Magnesium-doped crystals that contain selenium: substitution energy, distance to the site's neighbours and gap between filled and empty levels

This table covers 10 magnesium-doped crystals that contain selenium and gives substitution energy, distance to the site's neighbours and gap between filled and empty levels for each. The values come from PBEsol calculations run in VASP 6.6.1.

| crystal | crystal structure | defect | substitution energy (eV) | mean distance to neighbours (Å) | gap between filled and empty levels (eV) |
|---|---|---|---|---|---|
| Zn3CdSeS3 | P3m1 | Mg-doped, +3% biaxial strain in the (0001) plane, cell of 32 atoms | -1.367 | 2.4743 | 1.4 |
| Al2CdSe4 | I-4 | Mg-doped, cell of 35 atoms | 0.954 | 2.5648 | 0.0 |
| Zn4SeS3 | P-43m | Mg-doped, cell of 32 atoms | -1.086 | 2.4478 | 1.8 |
| GaInCu2Se4 | I-4 | Mg-doped, cell of 32 atoms | -0.826 | 2.5727 | 0.0 |
| ZnCd3Se2S2 | P3m1 | Mg-doped, cell of 32 atoms | -1.478 | 2.5431 | 0.7 |
| Zn5HgSe3S3 | P3m1 | Mg-doped, cell of 36 atoms | -0.957 | 2.5284 | 0.8 |
| Zn2GaCuSe4 | I-42m | Mg-doped, cell of 32 atoms | -0.554 | 2.5599 | 0.0 |
| Zn2Cd4Se5S | P3m1 | Mg-doped, cell of 36 atoms | -1.223 | 2.5974 | 0.7 |
| BiSbSe3 | – | Mg-doped, sheet, cell of 20 atoms | -1.039 | 2.7787 | 0.0 |
| Cd2SeS | P3m1 | Mg-doped, cell of 36 atoms | -1.481 | 2.5072 | 0.6 |

Distance to the site's neighbours and gap between filled and empty levels run in opposite directions, as a rule. A larger distance to the site's neighbours mostly comes with a smaller gap between filled and empty levels. Mg-doped Zn2Cd4Se5S breaks the tendency. With 2.5974 Å, its distance to the site's neighbours is larger than the 2.5599 Å of Mg-doped Zn2GaCuSe4. Its gap between filled and empty levels of 0.7 eV is larger than the 0.0 eV of Mg-doped Zn2GaCuSe4. Averaged over the 6 crystals that contain sulfur, the gap between filled and empty levels is 1.0 eV. Over all other crystals it is 0.0 eV.

The defects are neutral. Their energies are for atoms exchanged with the pure elements.